Minimum direct gap and ionisation energy of sheets that contain hafnium

We report the minimum direct gap and ionisation energy of 15 sheets that contain hafnium. The values were obtained from HSE06@PBE calculations in GPAW. Before these calculations, the structures were relaxed with r2SCAN+D3(BJ), which is a different method.

```
crystal             form  minimum direct gap (eV)  ionisation energy (eV)
HfSn3S8         2 layers                    1.905                    7.36
HfSn2S6     single layer                    2.457                    7.21
ZrHfSn2S8   single layer                    2.610                    7.18
Hf2SnS6         2 layers                    2.454                    7.13
Zr2Hf3S10   single layer                    2.249                    6.95
HfS2            3 layers                    2.975                    6.91
Hf3SeS5         2 layers                    2.528                    6.71
Hf4Se3S5        2 layers                    1.770                    6.41
ZrHf3Se3S5      2 layers                    1.675                    6.38
HfSeS           5 layers                    1.465                    6.22
Hf2Se3S         3 layers                    1.454                    6.12
Hf3Se5S     single layer                    2.425                    6.12
ZrHf2Se5S   single layer                    1.697                    6.11
ZrHfSe4     single layer                    1.410                    6.02
ZrHf3Se8    single layer                    1.427                    6.00
```

Across the table, the minimum direct gap spans from 1.410 eV for ZrHfSe4 up to 2.975 eV for HfS2. Crystals with a larger minimum direct gap tend to have a higher ionisation energy as well. The tendency does not hold for HfS2 and HfSn3S8. Although HfS2 has a larger minimum direct gap, 2.975 eV compared with 1.905 eV, its ionisation energy of 6.91 eV is lower than the 7.36 eV of HfSn3S8. Averaged over the 9 crystals that contain selenium, the minimum direct gap is 1.761 eV, against 2.442 eV for the rest.